Tungsten vacancies: outward shift of the neighbours and maximum shift of a host atom

The table gives calculated values for 13 tungsten vacancies. It shows the outward shift of the neighbours and maximum shift of a host atom. We used PBEsol in VASP for all of them.

```
crystal   crystal structure                                                                defect  mean outward shift of neighbours (Å)  max. shift of a host atom (Å)
W3Mo                   P2/m                             W vacancy (site 2 of 2), cell of 31 atoms                                -0.018                          0.033
WSi2                   Immm  W vacancy, −0.5% biaxial strain in the (100) plane, cell of 26 atoms                                -0.032                          0.045
WP                  WC type                                           W vacancy, cell of 35 atoms                                -0.068                          0.072
NiW                  P4/mmm                                           W vacancy, cell of 31 atoms                                -0.035                          0.085
W2B                  I4/mcm                                           W vacancy, cell of 23 atoms                                -0.043                          0.110
TiWN2                  Pmm2                                           W vacancy, cell of 31 atoms                                 0.105                          0.138
WN                  WC type                                           W vacancy, cell of 35 atoms                                 0.043                          0.146
K2W3O9                P-3m1                             W vacancy (site 1 of 2), cell of 41 atoms                                 0.133                          0.146
NbWMo                  P3m1                                           W vacancy, cell of 26 atoms                                -0.036                          0.152
WMoSiC                 P3m1                                           W vacancy, cell of 35 atoms                                 0.086                          0.168
HfWO4                P4/mmm                                           W vacancy, cell of 23 atoms                                 0.272                          0.275
WO2                    Cmcm                                           W vacancy, cell of 23 atoms                                 0.250                          0.325
Li2WSnO6                 R3                                           W vacancy, cell of 39 atoms                                 0.219                          0.381
```

Crystals with a larger outward shift of the neighbours mostly have a larger maximum shift of a host atom as well. This is a trend, not a strict rule. The W vacancy in W3Mo does not fit the trend when compared with the W vacancy in W2B. It has the larger outward shift of the neighbours of the two (-0.018 Å and -0.043 Å). However, its maximum shift of a host atom is smaller (0.033 Å and 0.110 Å).

One more exception is the W vacancy in TiWN2 compared with the W vacancy in NbWMo. Its outward shift of the neighbours is larger, 0.105 Å against -0.036 Å. Its maximum shift of a host atom is smaller, 0.138 Å against 0.152 Å. Of the crystals in the table, 4 contain oxygen. On average, their outward shift of the neighbours is 0.218 Å. For the remaining ones it is 0.000 Å.